A table of crystals that contain zinc with their mean nearest-neighbour distance, Young's modulus and heat capacity at 300 K

The table below lists the mean nearest-neighbour distance, Young's modulus and heat capacity at 300 K of 6 crystals that contain zinc, all calculated with PET-OMAD-S in UPET 0.3.1.

```
crystal   structure  mean nearest-neighbour distance (Å)  Young's modulus (GPa)  isobaric heat capacity at 300 K (J/(K·mol of atoms))
ZnCd2Se3      I-4m2                                 2.54                   50.4                                                    24
ZnHgSe2         R3m                                 2.50                   52.7                                                    24
ZnSe       wurtzite                                 2.44                   75.7                                                    24
BaZn2P2      I4/mmm                                 2.63                   85.4                                                    24
ZnPt         P4/mmm                                 2.65                  179.9                                                    25
SrZn2N2       P-3m1                                 2.22                  201.0                                                    22
```

There is a tendency for the heat capacity at 300 K and the mean nearest-neighbour distance to rise together: crystals with a higher heat capacity at 300 K usually have a larger mean nearest-neighbour distance. The mean nearest-neighbour distance ranges from 2.22 Å for SrZn2N2 up to 2.65 Å for ZnPt.